## Density, volume per atom and formation energy of crystals that contain strontium

We begin with a table of 7 crystals that contain strontium and their density, volume per atom and formation energy. The values come from calculations with vdW-DF2, carried out in SIESTA.

```
crystal,structure,density (g/cm³),volume per atom (Å³),formation energy (eV/atom)
SrWS4,I4_1/a,3.918,28.2,-1.44
Sr2ZrTiO6,Pmna,4.895,13.9,-3.65
Sr2ZrRuO6,Pmna,5.436,14.2,-2.98
Sr2ZrHfO6,Pmna,6.093,14.7,-3.78
BaSrHfTiO6,Pmm2,6.307,14.4,-3.67
BaSrZrHfO6,Pmmm,6.373,15.4,-3.76
BaSrHfNbO6,Pmmm,6.615,14.9,-3.50
```

If we compare the volume per atom with the density, no clear pattern appears in this set of crystals. Density is the mean atomic mass divided by the volume per atom. With the mass in u and the volume in Å³, multiplying this ratio by 1.6605 gives the density in g/cm³. The volume per atom of SrWS4, 28.2 Å³, is the largest in the table, while that of Sr2ZrTiO6, 13.9 Å³, is the smallest.